Band gaps in a set of crystals of space group R3m that contain tellurium

For 14 crystals of space group R3m that contain tellurium we calculated the band gaps with revTPSS, using VASP, and the results are collected in the following table. The geometries were not relaxed in this step, but earlier with PBEsol. The mean atomic mass simply follows from each formula and does not come from the calculations. Not every crystal in this set is necessarily one that can be made. Calculations like these do not settle that question, and some of the entries exist only on paper.

```
crystal     band gap (eV)  mean atomic mass (u)
AlCuTe2             0.000                    86
InCuTe2             0.000                   108
CdNiTeSe            0.000                    94
Hg4SnTe4Se          0.000                   151
Cd3HgTe3Se          0.262                   125
Ge2TeS              0.347                    76
Cd2TeSe             0.440                   108
SnPb4Te4Se          0.442                   154
AlInTeC             0.460                    70
Zn2TeS              0.490                    73
MnCdTeSe            0.611                    93
LaInTeS             0.770                   103
Mg3HgTe3Se          1.020                    92
Cd3PbTe4            1.144                   132
```

Knowing the band gap of a crystal here tells us little about its mean atomic mass. The band gap is almost identical for Cd2TeSe and SnPb4Te4Se, 0.440 eV against 0.442 eV, yet their mean atomic masses differ clearly, 108 u against 154 u.